## Crystals of three elements: maximum zone-centre phonon frequency without LO shift, elastic constant C12, mean nearest-neighbour distance and elastic constant C11

Each of the 18 crystals of three elements below appears with its maximum zone-centre phonon frequency without LO shift, elastic constant C12, mean nearest-neighbour distance and elastic constant C11, computed with PBEsol in GPAW.

| crystal | max. phonon at Γ, no LO shift (cm⁻¹) | C12 (GPa) | mean nearest-neighbour distance (Å) | C11 (GPa) |
|---|---|---|---|---|
| TaCo2Cu (P4/mmm) | 269.3 | 154.19 | 2.527 | 367 |
| TaAl2Cu (P4/mmm) | 373.3 | 106.36 | 2.727 | 257 |
| B2PN (R3m) | 988.9 | 98.40 | 1.684 | 443 |
| NbFeBi (half-Heusler) | 251.2 | 95.49 | 2.602 | 301 |
| Ge3Te2Se (I4/mmm) | 123.0 | 58.85 | 2.838 | 118 |
| Al2GaAs3 (P3m1) | 369.3 | 45.58 | 2.461 | 133 |
| KAg2Sb (Heusler) | 183.8 | 43.21 | 3.081 | 61 |
| Li2InAg (Heusler) | 371.2 | 41.33 | 2.773 | 52 |
| LiAlS2 (P3m1) | 563.0 | 40.66 | 2.234 | 85 |
| Zn3Te2Se (P3m1) | 217.2 | 35.83 | 2.529 | 92 |
| Mg3TeSe2 (I-4m2) | 306.2 | 27.00 | 2.616 | 67 |
| B2SbAs (P-4m2) | 674.6 | 23.00 | 2.137 | 270 |
| Sr3BiN (Pm-3m) | 234.4 | 20.00 | 2.805 | 104 |
| Sr4GeBr4 (P-43m) | 154.7 | 19.19 | 3.056 | 35 |
| CsCd4P3 (P4/mmm) | 264.6 | 18.33 | 2.768 | 86 |
| Tl3Br2Cl (P-6m2) | 143.8 | 18.02 | 3.218 | 23 |
| BaMgGe (half-Heusler) | 177.2 | 14.42 | 3.139 | 73 |
| CsRbH2 (R-3m) | 719.7 | 5.43 | 3.010 | 22 |

- At 988.9 cm⁻¹, the maximum zone-centre phonon frequency without LO shift of B2PN is the highest in the table, while Ge3Te2Se has the lowest, 123.0 cm⁻¹.
- On the whole, the mean nearest-neighbour distance runs against the maximum zone-centre phonon frequency without LO shift, with a higher maximum zone-centre phonon frequency without LO shift usually accompanied by a smaller mean nearest-neighbour distance.
- One case against the tendency: CsRbH2, with a higher maximum zone-centre phonon frequency without LO shift than Zn3Te2Se (719.7 cm⁻¹ against 217.2 cm⁻¹), has a mean nearest-neighbour distance of 3.010 Å, which is larger than the 2.529 Å of Zn3Te2Se.
- The 3 crystals that contain germanium have a mean maximum zone-centre phonon frequency without LO shift of 151.6 cm⁻¹, while the others average 395.4 cm⁻¹.